Calculated band gap, mean nearest-neighbour distance and maximum zone-centre phonon frequency without LO shift of crystals that contain fluorine

The table below lists the band gap, mean nearest-neighbour distance and maximum zone-centre phonon frequency without LO shift of 14 crystals that contain fluorine, as calculated with PBEsol in VASP.

```
crystal	band gap (eV)	mean nearest-neighbour distance (Å)	max. phonon at Γ, no LO shift (cm⁻¹)
AgF (CsCl type)	0.0	2.5572	155.4
Cu2PF (P-4m2)	0.0	2.1649	413.3
KVF3 (cubic perovskite)	0.6	2.2245	464.0
BaAuTeF (P4/nmm)	0.6	2.7433	226.2
IrF3 (R-3c)	1.0	2.0112	571.9
SnF2 (rutile)	2.5	2.3662	351.6
ZnF2 (rutile)	3.4	2.0279	506.6
ZrHfN2F2 (P-4m2)	3.4	2.2126	655.6
CaPbF6 (Fm-3m)	3.6	2.0957	564.0
LiBrF6 (R-3)	3.7	1.9187	566.7
RbNaMgF4 (P4/mmm)	5.0	2.1824	518.9
BeF2 (fluorite)	6.3	1.9565	476.4
Li2ZrF6 (P-31m)	6.8	2.0140	573.5
AlF3 (R-3c)	7.8	1.8081	693.7
```

Although the maximum zone-centre phonon frequency without LO shift of IrF3 (571.9 cm⁻¹) is close to that of Li2ZrF6 (573.5 cm⁻¹), their band gap values, 1.0 eV and 6.8 eV, are distinctly different. For most pairs of crystals in the table, the one with the higher maximum zone-centre phonon frequency without LO shift also has the larger band gap. An exception is IrF3 compared with BeF2: its maximum zone-centre phonon frequency without LO shift is higher, 571.9 cm⁻¹ against 476.4 cm⁻¹, yet its band gap, 1.0 eV, is smaller than the 6.3 eV of BeF2. Another case of this kind concerns ZrHfN2F2 and RbNaMgF4. The maximum zone-centre phonon frequency without LO shift of ZrHfN2F2 is higher, at 655.6 cm⁻¹ as opposed to 518.9 cm⁻¹, while its band gap is smaller, with 3.4 eV for ZrHfN2F2 and 5.0 eV for RbNaMgF4. Band gaps from PBEsol usually underestimate the measured values.